Here we compare 11 films that contain zinc by their band gap and mean nearest-neighbour distance. All values come from calculations with PBEsol in the unnamed code.

```
crystal            crystal structure    film  band gap (eV)  mean nearest-neighbour distance (Å)
ZnCN2(110)                     I-42d  15.5 Å            3.1                                 1.40
ZnO(110)                    P4_2/mnm  13.7 Å            1.0                                 1.91
Ba2ZnAsN(010)                 P2_1/m   6.2 Å            0.2                                 2.23
LaZnPO(100)                   P4/nmm   8.0 Å            1.2                                 2.31
Zn2Cd2TeS3(11-20)               P3m1   4.0 Å            2.6                                 2.34
ZnAl4Ni(100)                    I422   6.0 Å            0.0                                 2.40
ZnSnTeSe(11-20)                  R3m   8.1 Å            1.0                                 2.55
ZnCuAgPt(110)                   Pmm2   8.9 Å            0.0                                 2.59
Zn5Au(10-10)                   P-62m  16.5 Å            0.0                                 2.63
ZnGaAu(10-10)                  P-62m  18.8 Å            0.0                                 2.64
HfZnBi(110)                   P4/mmm   4.6 Å            0.0                                 2.79
```

Of all entries, HfZnBi(110) has the largest mean nearest-neighbour distance, at 2.79 Å, and ZnCN2(110) the smallest mean nearest-neighbour distance, at 1.40 Å. As a rule, the mean nearest-neighbour distance is smaller where the band gap is larger. Compare Zn2Cd2TeS3(11-20) with ZnO(110): the band gap is 2.6 eV for Zn2Cd2TeS3(11-20) and 1.0 eV for ZnO(110), while the mean nearest-neighbour distance is 2.34 Å and 1.91 Å. So the crystal with the larger band gap here has the larger mean nearest-neighbour distance.